Calculated Poisson's ratio and maximum zone-centre phonon frequency without LO shift of crystals of space group C2

Here the calculated Poisson's ratio and maximum zone-centre phonon frequency without LO shift are shown for 8 crystals of space group C2. The values come from PET-MAD-S 1.6 calculations carried out in UPET 0.3.1.

| crystal | Poisson's ratio | max. phonon at Γ, no LO shift (cm⁻¹) |
|---|---|---|
| Hf3Ge3N8 | 0.329 | 861.72 |
| Mg10TlPb | 0.312 | 246.33 |
| Cd2Sn2Sb3P | 0.306 | 300.98 |
| Mg10InTl | 0.304 | 255.31 |
| Mg10GaTl | 0.300 | 271.35 |
| Mg10AlTl | 0.293 | 269.60 |
| MgAlInTe2S2 | 0.276 | 428.85 |
| Si5Ge6Sn | 0.256 | 400.82 |

The values in the table do not show any clear tendency linking the maximum zone-centre phonon frequency without LO shift with the Poisson's ratio. The highest maximum zone-centre phonon frequency without LO shift in the table belongs to Hf3Ge3N8 (861.72 cm⁻¹), and the lowest to Mg10TlPb (246.33 cm⁻¹).